Table of maximum atomic spin moment and gap between filled and empty levels for point defects in crystals that contain manganese

Listed are 10 point defects in crystals that contain manganese with their maximum atomic spin moment and gap between filled and empty levels, as calculated with r2SCAN in the unnamed plane-wave code. All structures are those obtained by prior relaxation with PBE.

| crystal | crystal structure | defect | max. spin moment of an atom (μB) | gap between filled and empty levels (eV) |
|---|---|---|---|---|
| Na4Li2MnCl8 | I4/mmm | Na-on-Li antisite, cell of 30 atoms | 4.472 | 3.665 |
| MnZnO2 | P1 | O vacancy (site 3 of 4), cell of 31 atoms | 3.940 | 1.292 |
| V2Mn2O7 | C2/m | V vacancy, cell of 32 atoms | 4.096 | 0.980 |
| MnO | R-3m | O vacancy, +4.5% biaxial strain in the (0001) plane, cell of 31 atoms | 4.221 | 0.977 |
| SrMn2O4 | I4_1/a | O vacancy (site 2 of 2), cell of 27 atoms | 3.477 | 0.962 |
| MnCd2S3 | P3m1 | Se-doped, cell of 24 atoms | 4.317 | 0.934 |
| MnAlO3 | P-1 | Al vacancy, cell of 29 atoms | 3.167 | 0.543 |
| MnO2 | P4_2nm | H-doped, cell of 36 atoms | 2.895 | 0.230 |
| Li2MgMn3O8 | R-3m | Mg-on-Mn antisite, cell of 56 atoms | 2.561 | 0.000 |
| Mn5O8 | C2/m | Mn interstitial, cell of 27 atoms | 3.756 | 0.000 |

Crystals with a larger maximum atomic spin moment generally have a larger gap between filled and empty levels. Se-doped MnCd2S3 departs from this: its maximum atomic spin moment is larger than that of the O vacancy in MnZnO2 (4.317 μB against 3.940 μB), yet its gap between filled and empty levels is smaller (0.934 eV against 1.292 eV). A second deviation occurs between the Mn interstitial in Mn5O8 and the Al vacancy in MnAlO3, where the larger maximum atomic spin moment belongs to the Mn interstitial in Mn5O8 (3.756 μB against 3.167 μB) but the gap between filled and empty levels of the Mn interstitial in Mn5O8, 0.000 eV, is smaller than that of the Al vacancy in MnAlO3, 0.543 eV.